**Outward shift of the neighbours and maximum atomic spin moment for a set of point defects in crystals that contain potassium**

For 11 point defects in crystals that contain potassium, the outward shift of the neighbours and maximum atomic spin moment given below were obtained from PBE calculations carried out in Quantum ESPRESSO 7.5.

```
crystal    crystal structure                                                               defect  mean outward shift of neighbours (Å)  max. spin moment of an atom (μB)
KNb2CuO6                 R32                                         Cu vacancy, cell of 39 atoms                                 0.302                              0.27
CsK3Cl4                Pm-3m                                          K vacancy, cell of 31 atoms                                 0.220                              0.09
K3BrCl2                P-6m2                           K vacancy (next to 6 Cl), cell of 23 atoms                                 0.190                              0.14
KLaTi2O6                Amm2                                         Ti vacancy, cell of 29 atoms                                 0.147                              0.61
KAuF4                 I4/mcm                                          K vacancy, cell of 23 atoms                                 0.113                              0.09
KTaO3                 P4/mmm  Ta vacancy, −1% biaxial strain in the (001) plane, cell of 29 atoms                                 0.096                              0.64
K2TaNbO6              P4/mmm                                          K vacancy, cell of 29 atoms                                 0.024                              0.07
K3Mn2Cl7              I4/mmm                           K vacancy (12-fold site), cell of 23 atoms                                 0.015                              4.18
RbKIBr                P4/mmm                                          I vacancy, cell of 31 atoms                                -0.060                              0.02
K3NaCr2O8              P-3m1                                         Cr vacancy, cell of 27 atoms                                -0.342                              1.48
K4HgP2                  R-3m                                   P-on-Hg antisite, cell of 28 atoms                                -0.489                              0.14
```

No crystal in the table exceeds the maximum atomic spin moment of the K vacancy in K3Mn2Cl7 (4.18 μB), and none falls below that of the I vacancy in RbKIBr (0.02 μB). Maximum atomic spin moment and outward shift of the neighbours do not appear to be related in any clear way here.